**Computed values of volume per atom and formation energy in crystals of space group R-3m**

UPET 0.3.1 was used with PET-MAD-S 1.6 to calculate volume per atom and formation energy. The calculations cover 18 crystals of space group R-3m. The table below gives the results.

| crystal | volume per atom (Å³) | formation energy (eV/atom) |
|---|---|---|
| Pb2TeSe | 32.4 | -0.5980 |
| Pb2TeS | 30.8 | -0.5899 |
| ScInTe2 | 30.3 | -1.0209 |
| Na3CuI4 | 30.1 | -1.2002 |
| Ca4Li2CdHg | 28.0 | -0.2759 |
| SrMgSe2 | 25.3 | -1.8905 |
| Sr5Al9 | 25.2 | -0.3009 |
| Ge2TeSe | 24.5 | -0.0624 |
| Hf3SnS8 | 23.3 | -1.4806 |
| Ag2BrCl | 22.8 | -0.5868 |
| NbInS4 | 20.4 | -0.6818 |
| Zn3CdAu4 | 16.9 | -0.1021 |
| PdIr | 14.5 | 0.0314 |
| TiNbAl2Ru4 | 14.2 | -0.8448 |
| IrRu | 13.9 | -0.0057 |
| NaInF4 | 12.7 | -2.8959 |
| Hf2Ti3C5 | 11.2 | -1.0473 |
| Hf2Ti2CN3 | 10.8 | -1.7421 |

The volume per atom ranges from 10.8 Å³ for Hf2Ti2CN3 to 32.4 Å³ for Pb2TeSe. No clear tendency links the volume per atom to the formation energy in these data. For SrMgSe2 the volume per atom is 25.3 Å³, and for Sr5Al9 it is 25.2 Å³. These are close. The formation energy is -1.8905 eV/atom and -0.3009 eV/atom, which is a clear difference.